Table of calculated lattice parameter a, minimum optical phonon frequency, longitudinal speed of sound and Poisson's ratio for crystals of the Cu3Au type

We calculated the lattice parameter a, minimum optical phonon frequency, longitudinal speed of sound and Poisson's ratio of 13 crystals of the Cu3Au type using SevenNet-l3i5 as implemented in SevenNet, and the results are collected in the following table.

```
crystal  a (Å)  min. optical phonon at Γ (cm⁻¹)  longitudinal speed of sound (km/s)  Poisson's ratio
Sc3Tl    4.525                             90.4                                 4.0           0.3730
ScAl3    4.117                            184.8                                 6.6           0.3153
MnAg3    4.104                             89.4                                 3.8           0.3920
MnPt3    3.934                            109.2                                 4.3           0.3296
Ru3Sb    3.933                             63.2                                 5.2           0.4177
Pd3Ir    3.932                            105.9                                 4.6           0.3609
Ir3Si    3.827                           -109.3                                 5.1           0.3777
Al3Co    3.786                            142.7                                 6.6           0.3399
ZrCo3    3.754                            104.1                                 5.3           0.3904
HfCo3    3.728                             80.1                                 4.5           0.4007
Cu3Pt    3.724                            123.7                                 4.5           0.3409
Cu3Pd    3.716                            136.1                                 4.8           0.3475
MnCu3    3.690                            165.4                                 4.8           0.3605
```

The highest Poisson's ratio in the table is found for Ru3Sb, at 0.4177, and the lowest for ScAl3, at 0.3153. In general, a higher minimum optical phonon frequency goes along with a lower Poisson's ratio in this set. For MnCu3 and MnPt3 the tendency does not hold. With 165.4 cm⁻¹, the minimum optical phonon frequency of MnCu3 is higher than the 109.2 cm⁻¹ of MnPt3, yet its Poisson's ratio, 0.3605, is higher than 0.3296.

The table gives phonon frequencies, and any entry with a negative sign should be read as an imaginary frequency. Such a frequency shows that the structure, as given, is not stable.